**Results for crystals that contain tellurium: density, mean nearest-neighbour distance and formation energy**

Listed below are 6 crystals that contain tellurium together with their density, mean nearest-neighbour distance and formation energy. These values were obtained from rev-vdW-DF2 calculations in Quantum ESPRESSO.

| crystal | density (g/cm³) | mean nearest-neighbour distance (Å) | formation energy (eV/atom) |
|---|---|---|---|
| Sb2Te2Se3 (C2/m) | 5.45 | 2.76 | −0.0495 |
| InGeSb3Te7 (P3m1) | 6.39 | 3.01 | −0.1456 |
| GeBiSbTe4 (P2_1/m) | 6.82 | 2.99 | −0.1514 |
| Bi2Te2Se (R-3m) | 7.62 | 3.08 | −0.3053 |
| TiPdTe4 (P-3m1) | 6.98 | 2.75 | −0.4622 |
| HfPdTe4 (P-3m1) | 7.92 | 2.80 | −0.5205 |

- A tendency is apparent: where the density is higher, the formation energy is usually lower.
- One exception is Bi2Te2Se, compared with TiPdTe4. Although the density of Bi2Te2Se is higher (7.62 g/cm³ against 6.98 g/cm³), its formation energy (−0.3053 eV/atom) is higher than that of TiPdTe4 (−0.4622 eV/atom).
- The 3 crystals that contain antimony have a mean density of 6.22 g/cm³, compared with 7.51 g/cm³ for the remaining crystals.
- The highest density in the table belongs to HfPdTe4 (7.92 g/cm³). The lowest belongs to Sb2Te2Se3 (5.45 g/cm³).